For 10 crystals that contain manganese, the formation energy, net spin moment per atom and volume per atom were calculated with PBE, using VASP, and are given in the following table.

```
crystal        structure  formation energy (eV/atom)  net moment per atom (μB)  volume per atom (Å³)
BaMn2CdO6          P-6m2                       -1.71                     0.599                 13.09
Mn2Ni4HgGe          R-3m                       -0.08                     1.035                 13.13
Mn2CoSn            F-43m                        0.12                     1.867                 14.39
MnAlInCo            Imma                        0.02                     0.633                 14.42
Hf3Mn2CrSi6         Immm                       -0.64                     0.000                 14.46
Mn2ZnIr5P2          Pbam                       -0.22                     0.000                 14.46
Nb7Mn3Si8           Cmmm                       -0.42                     0.133                 15.07
Lu3Mn2Si3           Cmcm                       -0.65                     0.000                 18.05
Mn2PI              P-6m2                       -0.05                     1.919                 20.03
Zr9Mn7In12Tl2      Fm-3m                       -0.12                     0.273                 20.53
```

Of the crystals listed, 3 contain silicon. Their mean net spin moment per atom is 0.044 μB, while that of the others is 0.904 μB. The net spin moment per atom and the formation energy tend to rise together across the table. The tendency does not hold for BaMn2CdO6 and Mn2ZnIr5P2. With a net spin moment per atom of 0.599 μB, BaMn2CdO6 exceeds Mn2ZnIr5P2 (0.000 μB), but the formation energy of BaMn2CdO6, -1.71 eV/atom, is lower than that of Mn2ZnIr5P2, -0.22 eV/atom.